### Crystals that contain fluorine: band gap, volume per atom and density

I ran PBE+SOC calculations in SIESTA for 16 crystals that contain fluorine. The table gives their band gap, volume per atom and density. The mean atomic mass column comes straight from the formula, not from any calculation.

| crystal | structure | band gap (eV) | volume per atom (Å³) | mean atomic mass (u) | density (g/cm³) |
|---|---|---|---|---|---|
| Li2F | CdI2 type | 0.0 | 12.2 | 11.0 | 1.49 |
| NaF | rock salt | 6.0 | 13.1 | 21.0 | 2.66 |
| Ag2F | CdI2 type | 0.0 | 15.4 | 78.2 | 8.45 |
| NaClF2 | R-3m | 2.6 | 16.7 | 24.1 | 2.39 |
| RbCdF3 | cubic perovskite | 3.2 | 18.2 | 51.0 | 4.66 |
| CsCdF3 | cubic perovskite | 3.3 | 18.4 | 60.5 | 5.46 |
| CsCaF3 | cubic perovskite | 7.0 | 18.8 | 46.0 | 4.07 |
| Cs2CdHgF6 | Fm-3m | 2.0 | 19.4 | 69.3 | 5.92 |
| NaBrF2 | R-3m | 2.3 | 19.5 | 35.2 | 3.00 |
| CsHgF3 | cubic perovskite | 1.0 | 19.6 | 78.1 | 6.61 |
| Na2F | CdI2 type | 0.0 | 20.0 | 21.7 | 1.80 |
| BaSrNF | R3m | 1.7 | 21.5 | 64.5 | 4.97 |
| CsPbF3 | cubic perovskite | 1.8 | 23.0 | 79.4 | 5.73 |
| NaIF2 | R-3m | 2.1 | 23.8 | 47.0 | 3.28 |
| CsF | P6_3/mmc | 4.8 | 33.3 | 76.0 | 3.78 |
| CsF | zinc blende | 4.6 | 35.8 | 76.0 | 3.52 |

Ag2F comes out with the highest density, 8.45 g/cm³. At the other end is Li2F, with 1.49 g/cm³. Crystals with a higher density mostly have a higher mean atomic mass as well. It is a tendency, not a strict rule.

Compare CsCdF3 with CsF (P6_3/mmc). CsCdF3 has the higher density of the two, 5.46 g/cm³ against 3.78 g/cm³. Its mean atomic mass is still lower, 60.5 u against 76.0 u. Why is CsF (P6_3/mmc) less dense than CsCdF3, although its atoms are heavier? The volume per atom explains it fully. For CsF (P6_3/mmc) it is 33.3 Å³, and for CsCdF3 it is 18.4 Å³. Density is mean atomic mass over volume per atom, so the larger volume more than offsets the larger mass.